## Table: effective hole mass, minimum direct gap and effective electron mass for crystals that contain carbon

Runs with r2SCAN in VASP 6.6.1 give the effective hole mass, minimum direct gap and effective electron mass of 8 crystals that contain carbon shown below. The crystal structures come from an earlier relaxation with PBEsol. Unlike the other values, the mean atomic mass follows directly from the formula.

| crystal | structure | hole mass (mₑ) | mean atomic mass (u) | minimum direct gap (eV) | electron mass (mₑ) |
|---|---|---|---|---|---|
| Si2CO6 | C2 | 2.8 | 18.2 | 7.2 | 0.5 |
| TiSiC2 | P-4m2 | 1.2 | 25.0 | 0.8 | 0.5 |
| VAlC2 | R3m | 3.6 | 25.5 | 1.6 | 0.6 |
| SiGe2CN4O2 | P1 | 1.6 | 27.3 | 4.5 | 0.5 |
| Si3PbC4 | Cm | 0.6 | 42.4 | 1.9 | 0.5 |
| SiSnC2 | P6_3mc | 0.5 | 42.7 | 2.7 | 0.3 |
| Ag2SeC2SN2 | Pm | 0.6 | 47.4 | 2.7 | 0.5 |
| Au2SeC2SN2 | Pm | 0.9 | 69.6 | 2.6 | 1.1 |

A larger effective hole mass mostly comes with a lower mean atomic mass. Exceptions exist, among them Au2SeC2SN2 and SiSnC2. The effective hole mass of Au2SeC2SN2 is larger (0.9 mₑ versus 0.5 mₑ), while its mean atomic mass is higher (69.6 u versus 42.7 u). Of all entries, VAlC2 has the largest effective hole mass, 3.6 mₑ, and SiSnC2 the smallest, 0.5 mₑ.